A table of lattice parameter c, basal-plane Drude plasma energy and mean nearest-neighbour distance for crystals of the WC type

In the following table, 14 crystals of the WC type are compared by their lattice parameter c, basal-plane Drude plasma energy and mean nearest-neighbour distance, each value calculated with PBEsol in the unnamed code.

\begin{tabular}{lrrr}
\hline
crystal & c (Å) & basal-plane Drude plasma energy (eV) & mean nearest-neighbour distance (Å) \\
\hline
LiPt & 4.2156 & 8.048 & 2.6277 \\
VN & 2.6214 & 1.806 & 2.0412 \\
GaAg & 4.3498 & 7.624 & 2.7673 \\
InPd & 4.1390 & 6.230 & 2.7574 \\
AgSb & 4.5311 & 8.963 & 2.9808 \\
AuIr & 4.7090 & 6.607 & 2.7598 \\
CuAg & 4.3406 & 8.541 & 2.6892 \\
VS & 3.0456 & 4.274 & 2.3529 \\
PtRu & 4.3665 & 6.876 & 2.6967 \\
LiAg & 4.4103 & 7.895 & 2.7596 \\
MoSb & 3.5787 & 4.291 & 2.7100 \\
MoN & 2.8256 & 7.332 & 2.1662 \\
GeS & 3.5021 & 4.876 & 2.6886 \\
NbS & 3.2871 & 5.630 & 2.5004 \\
\hline
\end{tabular}

In most cases, a crystal with a larger mean nearest-neighbour distance also has a larger lattice parameter c. For GaAg and LiAg the tendency does not hold. With 2.7673 Å, the mean nearest-neighbour distance of GaAg is larger than the 2.7596 Å of LiAg, yet its lattice parameter c, 4.3498 Å, is smaller than 4.4103 Å. AgSb has the largest mean nearest-neighbour distance in the table, 2.9808 Å, and VN the smallest mean nearest-neighbour distance, 2.0412 Å.